## Calculated mean nearest-neighbour distance and surface energy for films that contain nickel

All values in the table are calculated results: the mean nearest-neighbour distance and surface energy of 19 films that contain nickel, obtained with MACE-MPA-0 in MACE.

| crystal | crystal structure | film | mean nearest-neighbour distance (Å) | surface energy (J/m²) |
|---|---|---|---|---|
| NiPtSiGe(010) | P2_1/m | 3.5 Å | 2.307 | 1.0 |
| NiRuSi4(101) | P4/mmm | 9.6 Å | 2.355 | 1.2 |
| MnNi2Sn(110) | Heusler | 8.4 Å | 2.554 | 1.3 |
| NiPd3(001) | C2/c | 8.8 Å | 2.627 | 1.4 |
| BeAl2Ni3(010) | Cmmm | 18.0 Å | 2.359 | 1.5 |
| Ni2Si(110) | antifluorite | 9.4 Å | 2.280 | 1.6 |
| MnNi(110) | P4/mmm | 10.2 Å | 2.486 | 1.7 |
| NiCu(10-10) | R-3m | 3.6 Å | 2.431 | 1.8 |
| NiSi(001) | Pnma | 11.1 Å | 2.286 | 1.9 |
| Al2CoNi(100) | P2_1 | 9.2 Å | 2.399 | 1.9 |
| Al3CoNi2(10-10) | P-3m1 | 10.5 Å | 2.430 | 2.0 |
| Ta2Ni3(110) | P4/nmm | 6.6 Å | 2.539 | 2.0 |
| Ni2Pd(101) | I4/mmm | 10.3 Å | 2.473 | 2.0 |
| Fe2CoNi(100) | I-4m2 | 3.5 Å | 2.390 | 2.1 |
| VNiPt(100) | Imm2 | 5.3 Å | 2.484 | 2.2 |
| Ni4Pd(10-11) | R-3m | 8.8 Å | 2.438 | 2.2 |
| NiMo2(101) | I4/mcm | 9.2 Å | 2.469 | 2.5 |
| FeNiB2(010) | P2_1/m | 6.0 Å | 1.916 | 2.5 |
| Ni4Mo(110) | I4/m | 12.2 Å | 2.500 | 2.8 |

Of all the crystals in the table, NiPd3(001) has the largest mean nearest-neighbour distance (2.627 Å) and FeNiB2(010) the smallest (1.916 Å). The mean nearest-neighbour distance and the surface energy do not seem to be connected in any clear way here. Although MnNi(110) and Ni4Mo(110) are very close in mean nearest-neighbour distance, at 2.486 Å and 2.500 Å, their surface energies of 1.7 J/m² and 2.8 J/m² are far apart.